### Calculated density of states near the Fermi level and distance to the site's neighbours of nitrogen-doped crystals

We ran PBE calculations in VASP on 13 nitrogen-doped crystals and collected their density of states near the Fermi level and distance to the site's neighbours in the table below.

| crystal | crystal structure | defect | DOS within 0.4 eV of the Fermi level (states/eV per atom) | mean distance to neighbours (Å) |
|---|---|---|---|---|
| Si4GeC | Cm | N-doped, cell of 36 atoms | 0.10 | 2.049 |
| HfC | I4/mmm | N-doped, −0.8% biaxial strain in the (001) plane, cell of 32 atoms | 0.14 | 2.319 |
| SiC | Cm | N-doped, cell of 30 atoms | 0.15 | 2.146 |
| ZrC | rock salt | N-doped, cell of 32 atoms | 0.16 | 2.354 |
| TaC | I4/mmm | N-doped, −1.6% biaxial strain in the (001) plane, cell of 32 atoms | 0.29 | 2.279 |
| HfTa3C4 | Pm-3m | N-doped, cell of 32 atoms | 0.32 | 2.306 |
| TiTa2C3 | P-3m1 | N-doped, cell of 24 atoms | 0.34 | 2.224 |
| MoB2 | P6_3/mmc | N-doped, cell of 48 atoms | 0.35 | 1.649 |
| HfNbAlC | P-3m1 | N-doped, cell of 32 atoms | 0.36 | 2.196 |
| NbSiC2 | P6_3mc | N-doped, cell of 32 atoms | 0.45 | 2.006 |
| TaNb3O8 | Cmmm | N-doped, cell of 24 atoms | 0.45 | 2.008 |
| TaSiC2 | P-4m2 | N-doped, cell of 32 atoms | 0.48 | 2.003 |
| Sr2CuO4 | I4/mmm | N-doped, cell of 35 atoms | 0.48 | 1.840 |

The distance to the site's neighbours ranges from 1.649 Å for N-doped MoB2 up to 2.354 Å for N-doped ZrC. Where the distance to the site's neighbours is larger, the density of states near the Fermi level is usually lower. For N-doped HfTa3C4 and N-doped Si4GeC the rule breaks down. The distance to the site's neighbours is 2.306 Å for N-doped HfTa3C4 and 2.049 Å for N-doped Si4GeC, while the density of states near the Fermi level is 0.32 states/eV per atom for N-doped HfTa3C4 and 0.10 states/eV per atom for N-doped Si4GeC, so the density of states near the Fermi level of N-doped HfTa3C4 is higher.